Calculated maximum atomic spin moment and maximum gap near the Fermi level of point defects in crystals that contain sulfur

Values of maximum atomic spin moment and maximum gap near the Fermi level are given for 7 point defects in crystals that contain sulfur. They were obtained from r2SCAN calculations run in VASP. All calculations use structures previously relaxed with r2SCAN+D3(BJ).

| crystal | crystal structure | defect | max. spin moment of an atom (μB) | max. gap near the Fermi level (eV) |
|---|---|---|---|---|
| Ga3InS4 | P3m1 | Br-doped, cell of 32 atoms | 0.07 | 0.9 |
| NbGaSe2S2 | Pm | Ga vacancy, cell of 23 atoms | 0.21 | 0.3 |
| HfSnS4 | P3m1 | P-doped, cell of 24 atoms | 0.26 | 0.7 |
| Sn2SeS3 | P3m1 | As-doped, cell of 36 atoms | 0.30 | 0.3 |
| Ga2SeS | R3m | Se-on-Ga antisite (next to 1 Ga and 3 Se), cell of 28 atoms | 0.59 | 0.6 |
| TiSnSe2S2 | P3m1 | Se vacancy (next to 3 Ti), cell of 23 atoms | 0.61 | 0.3 |
| SiS2 | CdI2 type | Nb-doped, cell of 27 atoms | 0.67 | 0.9 |

Within this set, the maximum atomic spin moment gives no useful indication of the maximum gap near the Fermi level. No crystal in the table exceeds Nb-doped SiS2 in maximum atomic spin moment (0.67 μB), and none falls below Br-doped Ga3InS4 (0.07 μB).